Below you'll find the shear modulus, elastic constant C12 and longitudinal speed of sound of 14 crystals of three elements. Everything was calculated in SevenNet 0.13.0 at the SevenNet-l3i5 level.

```
crystal   structure  shear modulus (GPa)  C12 (GPa)  longitudinal speed of sound (km/s)
TaMoC2        P-6m2                  154      190.9                                6.53
ZrCoP         P-62m                   40      158.6                                5.73
Hf3CrN4       Pm-3m                   95      140.5                                5.52
Si3Ge3N8         R3                  118      133.0                                8.95
ZrSi4C5         I-4                   89      126.8                                8.90
CdPbO3          R32                   36      110.3                                4.40
Cu3AuO2        R-3m                    3      105.7                                3.17
GaIn5N6          R3                   55      103.5                                5.59
MgSc3O        Pm-3m                   37       81.9                                6.84
Mg4VO5         I4/m                   85       80.9                                8.09
Ga3Te2S       P-3m1                   15       41.1                                3.38
Ba5Se4O      I4/mmm                   18       30.3                                3.51
InTlAs2       P-4m2                   16       26.4                                3.15
VMn3N         Pm-3m                  107       21.3                                6.28
```

Roughly speaking, crystals with a higher shear modulus tend to have a higher longitudinal speed of sound too. It doesn't hold for Hf3CrN4 compared with MgSc3O. Its shear modulus is higher (95 GPa against 37 GPa), yet its longitudinal speed of sound, at 5.52 km/s, is lower than that of MgSc3O, at 6.84 km/s. The range of longitudinal speed of sound runs from 3.15 km/s for InTlAs2 up to 8.95 km/s for Si3Ge3N8.